Computed net spin moment per atom and density of states near the Fermi level of sheets that contain selenium

Below you will find net spin moment per atom and density of states near the Fermi level of 11 sheets that contain selenium. The numbers come from LDA calculations run in GPAW. The geometries were taken as relaxed with PBE, a different method from the one used for these results.

| crystal | net moment per atom (μB) | DOS within 0.2 eV of the Fermi level (states/eV per atom) |
|---|---|---|
| VWTeSe3 | 0.000 | 0.689 |
| Ti2ReSn2Se10 | 0.000 | 0.564 |
| VW2SeS5 | 0.000 | 0.428 |
| ReW2SeS5 | 0.042 | 0.533 |
| Ti2VSe2S4 | 0.050 | 0.575 |
| Zr2VSe2S4 | 0.116 | 0.505 |
| Hf2VSe2S4 | 0.119 | 0.506 |
| ZrHfVSe6 | 0.124 | 0.543 |
| CoSe | 0.158 | 1.100 |
| HfVSe3S | 0.179 | 0.552 |
| MnSe | 0.644 | 0.605 |

We could not find any clear link between net spin moment per atom and density of states near the Fermi level in these results.